With PET-OMAD-S in UPET, the lattice parameter b and Poisson's ratio were calculated for 7 crystals of space group P1 that contain antimony, and the table collects the results.

| crystal | b (Å) | Poisson's ratio |
|---|---|---|
| AlGa10SbP12 | 7.78 | 0.335 |
| Zn2SnPbSb2As2 | 7.52 | 0.323 |
| TaNbSb2 | 7.38 | 0.298 |
| AlGa2In3Sb6 | 7.72 | 0.296 |
| Ga4In2Sb3AsP2 | 7.27 | 0.277 |
| Ga7Sb3As2P2 | 7.08 | 0.255 |
| Ga7Sb3As3P | 7.12 | 0.252 |

On the whole, the lattice parameter b rises with the Poisson's ratio, though not in every case. A counterexample is Zn2SnPbSb2As2, whose Poisson's ratio of 0.323 is higher than the 0.296 of AlGa2In3Sb6, while its lattice parameter b, 7.52 Å, is smaller than the 7.72 Å found for AlGa2In3Sb6. For the 4 crystals that contain arsenic, the Poisson's ratio averages 0.277. The remaining crystals average 0.310. The Poisson's ratio of AlGa10SbP12, 0.335, is the highest in the table, and that of Ga7Sb3As3P, 0.252, is the lowest.